We calculated the maximum atomic spin moment and gap between filled and empty levels of 9 aluminium-doped crystals. The method was r2SCAN, and the program was the unnamed code. The results are in the table. A prior relaxation with PBEsol supplied the crystal structures.

| crystal | crystal structure | defect | max. spin moment of an atom (μB) | gap between filled and empty levels (eV) |
|---|---|---|---|---|
| CoF2 | P4_2/mnm | Al-doped, −1.6% biaxial strain in the (001) plane, cell of 24 atoms | 2.56 | 0.000 |
| HfSiO4 | P2_1 | Al-doped, cell of 24 atoms | 0.16 | 0.000 |
| SiO2 | C222_1 | Al-doped, cell of 36 atoms | 0.14 | 0.000 |
| Si3CO8 | C2 | Al-doped, cell of 48 atoms | 0.17 | 0.021 |
| Ca4GeN4 | P2_1/c | Al-doped, cell of 36 atoms | 0.19 | 0.025 |
| CsGeBr3 | R3m | Al-doped, cell of 35 atoms | 0.16 | 0.084 |
| MnH4Cl2O2 | C2/m | Al-doped, cell of 36 atoms | 3.93 | 0.753 |
| Zr3Ti2Pb5O15 | Cm | Al-doped, cell of 25 atoms | 0.10 | 0.889 |
| ScFeBi2O6 | R3 | Al-doped, cell of 40 atoms | 3.85 | 1.930 |

Al-doped MnH4Cl2O2 had the largest maximum atomic spin moment in the table, 3.93 μB. Al-doped Zr3Ti2Pb5O15 had the smallest, 0.10 μB. We looked for a link between gap between filled and empty levels and maximum atomic spin moment. The table showed none that was clear.